Films that contain gallium: calculated minimum direct gap, ionisation energy and surface energy

The table below lists 19 films that contain gallium together with their minimum direct gap, ionisation energy and surface energy, all of which were calculated with PBE in VASP.

| crystal | crystal structure | film | minimum direct gap (eV) | ionisation energy (eV) | surface energy (J/m²) |
|---|---|---|---|---|---|
| Al3GaSb3As(11-20) | R3m | 8.6 Å | 1.2 | 4.871 | 0.5 |
| Al4GaSb2As3(11-20) | R3m | 6.3 Å | 0.2 | 5.085 | 0.6 |
| Al2Ga2InSb5(100) | Imm2 | 8.9 Å | 0.8 | 4.672 | 0.5 |
| GaCuTe2(110) | I-42d | 4.3 Å | 1.4 | 4.991 | 0.2 |
| GaN(110) | zinc blende | 11.2 Å | 1.4 | 5.734 | 1.7 |
| Ga2InAs2P(11-20) | P3m1 | 10.3 Å | 0.9 | 4.986 | 0.5 |
| GaIn3N4(010) | Cm | 8.7 Å | 0.5 | 5.360 | 1.2 |
| GaInS3(010) | Cm | 7.6 Å | 1.7 | 6.250 | 0.1 |
| GaCuO2(10-10) | P6_3/mmc | 13.1 Å | 1.0 | 5.104 | 0.6 |
| Ga3SbAs2(100) | I-4m2 | 4.2 Å | 0.9 | 4.881 | 0.4 |
| Ga3Sb2As(010) | Imm2 | 6.4 Å | 0.6 | 4.797 | 0.5 |
| Ga4SbAsP2(11-20) | R3m | 6.1 Å | 0.4 | 5.047 | 0.6 |
| AlGaS3(100) | C2/m | 15.1 Å | 1.7 | 6.232 | 0.2 |
| AlGaO3(100) | C2/m | 11.9 Å | 3.1 | 7.104 | 0.4 |
| GaAlP2(11-20) | R3m | 11.7 Å | 1.7 | 5.528 | 0.8 |
| GaIn2As3(11-20) | P3m1 | 8.5 Å | 0.9 | 4.927 | 0.4 |
| ScGaO3(100) | C2/m | 12.7 Å | 3.4 | 6.480 | 0.5 |
| Ga3As2P(100) | Imm2 | 8.0 Å | 1.3 | 5.087 | 0.6 |
| Al2Ga3As4P(11-20) | R3m | 4.0 Å | 1.9 | 5.454 | 0.5 |

Crystals with a larger minimum direct gap tend to have a higher ionisation energy as well, although this is a tendency rather than a strict rule. Al3GaSb3As(11-20) and GaIn3N4(010) run against this tendency. Al3GaSb3As(11-20) has the larger minimum direct gap (1.2 eV against 0.5 eV), while its ionisation energy of 4.871 eV is lower than the 5.360 eV of GaIn3N4(010).

ScGaO3(100) stands out with a minimum direct gap of 3.4 eV, the largest in the table, while the minimum direct gap of Al4GaSb2As3(11-20), at 0.2 eV, is the smallest. If we separate out the 3 crystals that contain oxygen, their mean minimum direct gap is 2.5 eV, while the others average 1.1 eV.